### Computed band gap and ionisation energy of selected films that contain lithium

The table below lists the band gap and ionisation energy of 9 films that contain lithium. All values were calculated with HSE06@PBE in GPAW 26.7.0. Before these calculations, the structures were relaxed with a different method, r2SCAN.

| crystal | crystal structure | film | band gap (eV) | ionisation energy (eV) |
|---|---|---|---|---|
| Li4PH(001) | I4_1/a | 15.1 Å | 2.05 | 3.85 |
| LiBO2(010) | P2_1/c | 8.7 Å | 6.89 | 7.77 |
| Li2S(110) | antifluorite | 22.1 Å | 4.42 | 6.13 |
| LiInSe2(010) | Pna2_1 | 12.6 Å | 2.72 | 6.63 |
| LiC(100) | Immm | 9.1 Å | 4.66 | 6.89 |
| Li2Se(110) | antifluorite | 8.5 Å | 3.98 | 5.84 |
| LiGaO2(100) | Pna2_1 | 8.1 Å | 3.67 | 6.99 |
| CaLiN(010) | Pnma | 5.4 Å | 1.49 | 4.02 |
| LiBC(11-20) | P6_3/mmc | 5.5 Å | 1.42 | 4.41 |

The ionisation energy is highest for LiBO2(010) (7.77 eV) and lowest for Li4PH(001) (3.85 eV). In most cases, a larger band gap goes together with a higher ionisation energy. A comparison of Li4PH(001) with LiBC(11-20) runs against this tendency: Li4PH(001) has a larger band gap (2.05 eV against 1.42 eV), and yet its ionisation energy, 3.85 eV, is lower than the 4.41 eV of LiBC(11-20).